# Point defects in crystals that contain titanium: distance to the site's neighbours, density of states near the Fermi level and substitution energy

The table lists the distance to the site's neighbours, density of states near the Fermi level and substitution energy of 8 point defects in crystals that contain titanium, all calculated with PBEsol in VASP.

```
crystal  crystal structure                      defect  mean distance to neighbours (Å)  DOS within 0.4 eV of the Fermi level (states/eV per atom)  substitution energy (eV)
TiSi2                 Cmcm  Al-doped, cell of 30 atoms                            2.746                                                      0.274                     0.247
TiMoN2               P-3m1   O-doped, cell of 36 atoms                            2.180                                                      0.311                    -1.668
TiTaAl6               Cmmm  In-doped, cell of 32 atoms                            2.869                                                      0.326                     0.954
Ti2CN               P4/mmm   P-doped, cell of 32 atoms                            2.278                                                      0.332                     1.831
TiMoC2                R-3m   V-doped, cell of 28 atoms                            2.113                                                      0.356                    -0.871
HfTiN2                Pmmn   W-doped, cell of 32 atoms                            2.199                                                      0.362                     3.474
HfTi3N4               R-3m   C-doped, cell of 32 atoms                            2.158                                                      0.372                     1.825
TiTaAl4               Amm2  Ga-doped, cell of 36 atoms                            2.797                                                      0.433                    -0.066
```

The distance to the site's neighbours spans from V-doped TiMoC2, at 2.113 Å, to In-doped TiTaAl6, at 2.869 Å. Plot distance to the site's neighbours against density of states near the Fermi level for this set and you get a scatter without an obvious trend.

We treat the defects as neutral, with energies for atoms exchanged with the pure elements.